Using VASP with PBEsol, distance to the site's neighbours and density of states near the Fermi level were computed for 12 point defects in crystals that contain platinum, and these values make up the table below.

```
crystal     crystal structure                      defect  mean distance to neighbours (Å)  DOS within 0.4 eV of the Fermi level (states/eV per atom)
PtBiSb                     R3                    12.5% In                            2.798                                                      0.357
MnPt3              Cu3Au type  Ga-doped, cell of 32 atoms                            2.748                                                      0.775
AlPt3                  P4/mbm  Pd-doped, cell of 32 atoms                            2.722                                                      0.534
Pt8Si7Ge                   Pm                    7.14% As                            2.704                                                      0.263
Fe3Pd3Pt2               P-4m2                      25% Zn                            2.691                                                      0.878
Al2Pt            antifluorite  Cd-doped, cell of 24 atoms                            2.669                                                      0.386
NiPt                   P4/mmm  Pd-doped, cell of 32 atoms                            2.630                                                      1.455
FeCoNiPt                 Pmmm                      25% Pd                            2.627                                                      0.829
Fe6PdPt                P4/mmm                    4.17% Ru                            2.597                                                      1.173
NiPtIr2Si4                 Pm  Zn-doped, cell of 32 atoms                            2.583                                                      0.229
CoNiPt2Si2                R3m                    12.5% Zn                            2.440                                                      0.598
CoPtSi4                P4/mmm  Cu-doped, cell of 24 atoms                            2.421                                                      0.217
```

No clear connection between distance to the site's neighbours and density of states near the Fermi level can be read from these values. If only the 3 crystals that contain cobalt are taken, the mean distance to the site's neighbours is 2.496 Å. Without them it is 2.682 Å. The distance to the site's neighbours ranges from 2.421 Å for Cu-doped CoPtSi4 up to 2.798 Å for PtBiSb with 12.5% In. Both Pd-doped NiPt and FeCoNiPt with 25% Pd have close values of distance to the site's neighbours (2.630 Å and 2.627 Å), yet Pd-doped NiPt has a density of states near the Fermi level of 1.455 states/eV per atom and FeCoNiPt with 25% Pd one of 0.829 states/eV per atom.